### Computed change in volume per atom, substitution energy and distance to the site's neighbours of point defects in crystals that contain sulfur

The following table collects the calculated change in volume per atom, substitution energy and distance to the site's neighbours of 14 point defects in crystals that contain sulfur. The calculations were carried out in MACE at the MACE-MPA-0 level.

| crystal | crystal structure | defect | change in volume (%) | substitution energy (eV) | mean distance to neighbours (Å) |
|---|---|---|---|---|---|
| Pb4TeSe2S | Pmmm | Br-doped, cell of 32 atoms | 1.8 | -0.3 | 3.25 |
| Pb4SeS3 | R-3m | Br-doped, cell of 32 atoms | 1.6 | -0.2 | 3.18 |
| CdCu2SiS4 | Pmn2_1 | Cl-doped, cell of 32 atoms | 1.8 | 0.2 | 2.84 |
| Zn2Cd2SeS3 | P3m1 | Br-doped, cell of 32 atoms | 2.0 | 0.3 | 2.81 |
| V5S4 | I4/m | I-doped, cell of 27 atoms | 2.4 | 2.6 | 2.67 |
| AlAgHg2S4 | I-42m | Cd-doped, cell of 40 atoms | 0.5 | -0.4 | 2.61 |
| Zn7CdS8 | P3m1 | Ag-doped, cell of 64 atoms | -0.1 | 1.4 | 2.50 |
| MgZnSeS | Pmm2 | As-doped, cell of 32 atoms | 0.8 | 1.9 | 2.48 |
| Zn2CdHgS4 | P3m1 | Mn-doped, cell of 32 atoms | 0.4 | 0.3 | 2.43 |
| KAg2SbS4 | I-42m | Mn-doped, cell of 32 atoms | -0.2 | -0.6 | 2.43 |
| Ga2S3 | Cc | Cl-doped, cell of 30 atoms | -0.3 | -0.7 | 2.39 |
| SrLiSbS3 | P2_1/c | Ni-doped, cell of 24 atoms | -2.3 | 2.5 | 2.33 |
| PdS | P4_2/m | N-doped, cell of 32 atoms | -2.6 | 3.3 | 2.12 |
| Cu3AsS4 | Pmn2_1 | P-doped, cell of 32 atoms | -1.3 | -0.5 | 2.12 |

With respect to the change in volume per atom, the extremes are I-doped V5S4 at 2.4 % and N-doped PdS at -2.6 %. Crystals with a larger change in volume per atom tend to have a larger distance to the site's neighbours as well. An exception is I-doped V5S4 compared with Br-doped Pb4SeS3. Although I-doped V5S4 has the larger change in volume per atom, 2.4 % against 1.6 %, its distance to the site's neighbours of 2.67 Å is smaller than the 3.18 Å of Br-doped Pb4SeS3. Of the crystals listed, 4 contain selenium. Their mean change in volume per atom is 1.6 %, while that of the others is -0.2 %.